### Density, transverse speed of sound and estimated Vickers hardness of crystals that contain arsenic

None of the values below were measured. The density, transverse speed of sound and estimated Vickers hardness of these 8 crystals that contain arsenic were calculated with PBE+D3(BJ) in CP2K.

```
crystal        structure  density (g/cm³)  transverse speed of sound (km/s)  estimated Vickers hardness (GPa)
GaInSbAs             R3m            5.444                             2.048                                 3
AlInSbAs            Pmm2            4.883                             2.390                                 4
In3AsP2             P3m1            4.982                             2.409                                 4
AlGaSbAs             R3m            4.690                             2.657                                 5
Al3Ga3Sb3As2P       P31m            4.558                             2.804                                 5
Al3Ga3Sb3AsP2       P31m            4.407                             2.889                                 6
Al3As2P             P3m1            3.303                             3.643                                 7
Al3AsP2             P3m1            2.859                             4.031                                 7
```

By and large, the higher the estimated Vickers hardness, the lower the density. Among the 3 crystals that contain indium, the mean density is 5.103 g/cm³. For all the others it is 3.963 g/cm³. Looking at density alone, GaInSbAs leads with 5.444 g/cm³, and Al3AsP2 trails with 2.859 g/cm³.